**Computed maximum gap near the Fermi level and defect formation energy of point defects in crystals that contain germanium**

For 13 point defects in crystals that contain germanium we calculated the maximum gap near the Fermi level and defect formation energy with PBE in VASP, and the results are gathered in the table below.

```
crystal    crystal structure                                             defect  max. gap near the Fermi level (eV)  defect formation energy (eV)
Si3GeO8                 Cmmm                  Li interstitial, cell of 25 atoms                                3.42                         2.446
Mg2SiGeO6                 Cm                   O interstitial, cell of 31 atoms                                3.28                         1.034
Mg2SiGeN4                 Pc                Ge-on-Si antisite, cell of 32 atoms                                3.20                         2.443
Ge2N2O                Cmc2_1                        O vacancy, cell of 29 atoms                                2.36                         3.211
AlGaGeO5                  Pc  Ge-on-Ga antisite (6-fold site), cell of 32 atoms                                2.28                         2.290
GeC                   P6_3mc   C-on-Ge antisite (site 1 of 3), cell of 36 atoms                                1.87                         3.413
GeS                        –                Ge vacancy, sheet, cell of 31 atoms                                1.49                         1.651
Zn2GeSnO6                 R3                Sn-on-Ge antisite, cell of 40 atoms                                1.25                         0.096
GeSe2                  I-42d                       Se vacancy, cell of 23 atoms                                1.04                         0.874
Si4Ge                   C2/m  Ge-on-Si antisite (site 1 of 4), cell of 30 atoms                                0.70                        -0.011
Si11Ge                    C2                   H interstitial, cell of 37 atoms                                0.44                         1.480
SiGe                    Imm2  Si-on-Ge antisite (site 4 of 5), cell of 50 atoms                                0.38                        -0.057
Si3Ge5                  P3m1  Ge-on-Si antisite (site 1 of 3), cell of 32 atoms                                0.22                         0.069
```

- The highest defect formation energy in the table belongs to the C-on-Ge antisite in GeC (3.413 eV), and the lowest to the Si-on-Ge antisite in SiGe (-0.057 eV).
- As a rule of thumb for this table, a higher defect formation energy goes along with a larger maximum gap near the Fermi level, though not in every case.
- The tendency does not hold for the C-on-Ge antisite in GeC and the O interstitial in Mg2SiGeO6. Although the defect formation energy of the C-on-Ge antisite in GeC is higher (3.413 eV against 1.034 eV), its maximum gap near the Fermi level is smaller than that of the O interstitial in Mg2SiGeO6 (1.87 eV against 3.28 eV).